## Calculated band gaps of crystals of two elements

This table collects HSE06 results for the band gaps of 9 crystals of two elements. I performed the calculations with VASP. The structures used here had been relaxed beforehand with PBEsol, a different method. I list the mean atomic mass for reference. It follows from the chemical formula rather than from the calculations.

```json
[
  {"crystal": "Re5Mo3", "structure": "P4/mmm", "band gap (eV)": 0.0, "mean atomic mass (u)": 152.4},
  {"crystal": "InSb", "structure": "Pmmn", "band gap (eV)": 0.0, "mean atomic mass (u)": 118.3},
  {"crystal": "Cr2Se3", "structure": "R-3", "band gap (eV)": 0.0, "mean atomic mass (u)": 68.2},
  {"crystal": "LiI", "structure": "CsCl type", "band gap (eV)": 3.0, "mean atomic mass (u)": 66.9},
  {"crystal": "ZrS", "structure": "NiAs type", "band gap (eV)": 0.0, "mean atomic mass (u)": 61.6},
  {"crystal": "RbCl", "structure": "rock salt", "band gap (eV)": 6.4, "mean atomic mass (u)": 60.5},
  {"crystal": "ZrO2", "structure": "P2_1/c", "band gap (eV)": 5.2, "mean atomic mass (u)": 41.1},
  {"crystal": "P2O5", "structure": "Fdd2", "band gap (eV)": 7.4, "mean atomic mass (u)": 20.3},
  {"crystal": "LiO", "structure": "P-6m2", "band gap (eV)": 3.9, "mean atomic mass (u)": 11.5}
]
```

For Cr2Se3 and LiI, the band gaps (0.0 eV and 3.0 eV) differ clearly, although the mean atomic masses (68.2 u and 66.9 u) are nearly the same. A higher mean atomic mass mostly goes along with a smaller band gap in this set. Compare RbCl and LiO. The mean atomic mass of RbCl is higher (60.5 u against 11.5 u), but its band gap is larger (6.4 eV against 3.9 eV), contrary to the tendency. Averaged over the 3 crystals that contain oxygen, the band gap is 5.5 eV. The remaining crystals average 1.6 eV.